Films with (10-10) faces and their calculated mean nearest-neighbour distance and surface energy

The table below lists the mean nearest-neighbour distance and surface energy of 13 films with (10-10) faces, all calculated with PBEsol in GPAW.

| crystal | crystal structure | film | mean nearest-neighbour distance (Å) | surface energy (J/m²) |
|---|---|---|---|---|
| Ti3Be2Ga(10-10) | P-3m1 | 3.7 Å | 2.40 | 2.422 |
| GaAs(10-10) | wurtzite | 13.9 Å | 2.44 | 0.587 |
| Pd(10-10) | P6_3/mmc | 9.5 Å | 2.69 | 1.758 |
| SrAs(10-10) | P-62m | 7.1 Å | 2.80 | 0.891 |
| AlGa3In2As6(10-10) | P31m | 18.4 Å | 2.48 | 0.540 |
| Si2GeC(10-10) | P6_3mc | 14.7 Å | 2.02 | 0.268 |
| WMoGe2(10-10) | P-3m1 | 10.9 Å | 2.51 | 1.948 |
| AlInO3(10-10) | P6_3/mmc | 5.6 Å | 1.90 | 0.963 |
| GeSn(10-10) | NiAs type | 10.0 Å | 2.79 | 0.401 |
| Na2Li4InSb(10-10) | R-3m | 4.2 Å | 2.82 | 0.546 |
| AlGa(10-10) | R-3m | 6.7 Å | 2.80 | 0.756 |
| Li5Al4(10-10) | P-3m1 | 11.5 Å | 2.69 | 1.000 |
| AlAs(10-10) | wurtzite | 13.9 Å | 2.43 | 0.711 |

We see no clear connection between the surface energy and the mean nearest-neighbour distance among these crystals. At one end of the range sits Ti3Be2Ga(10-10), whose surface energy is 2.422 J/m², and at the other end sits Si2GeC(10-10), with 0.268 J/m².